Using UPET 0.3.1 and PET-OMAD-S, I worked out the formation energy, minimum optical phonon frequency and mean nearest-neighbour distance of 14 crystals that contain hydrogen. The results are gathered in the table.

```
crystal  structure  formation energy (eV/atom)  min. optical phonon at Γ (cm⁻¹)  mean nearest-neighbour distance (Å)
ZnH4SN2       P2_1                      -0.376                            74.57                                 1.33
BaScGeH      P-6m2                      -0.588                           103.59                                 2.51
SiTeH2      P4/mmm                       0.217                           -50.40                                 1.94
PbHCl     P6_3/mmc                      -0.418                            30.60                                 2.54
ScH2      fluorite                      -0.766                          1045.48                                 2.05
Lu2H2C       I-4m2                      -0.117                           101.65                                 2.11
SrGa2H2      P-3m1                      -0.468                           101.07                                 1.87
Ba2HgH6     I4/mmm                      -0.333                          -196.79                                 2.23
La2H2C       I-4m2                      -0.050                          -196.98                                 2.36
Ca2HN        P-3m1                      -0.820                           180.46                                 2.44
AlGePbH       P3m1                       0.141                            17.31                                 2.11
SrAlSiH       P3m1                      -0.469                           157.63                                 2.12
MgPb2H6     I4/mmm                       0.284                          -402.78                                 2.09
TiH2      fluorite                      -0.597                          1183.05                                 1.89
```

I see a general tendency for the formation energy to be lower when the minimum optical phonon frequency is higher. It is a tendency, not a law. Lu2H2C and PbHCl break the pattern. With 101.65 cm⁻¹, Lu2H2C has the higher minimum optical phonon frequency (against 30.60 cm⁻¹ for PbHCl), while its formation energy of -0.117 eV/atom is higher than the -0.418 eV/atom of PbHCl. I find BaScGeH and Lu2H2C close in minimum optical phonon frequency (103.59 cm⁻¹ and 101.65 cm⁻¹) but well apart in formation energy (-0.588 eV/atom and -0.117 eV/atom). Where the table shows a negative phonon frequency, the value is in fact imaginary, which signals that the structure cannot remain stable in this form. Keep in mind that calculations of this sort leave open whether all of these crystals can be made, and some exist only on paper.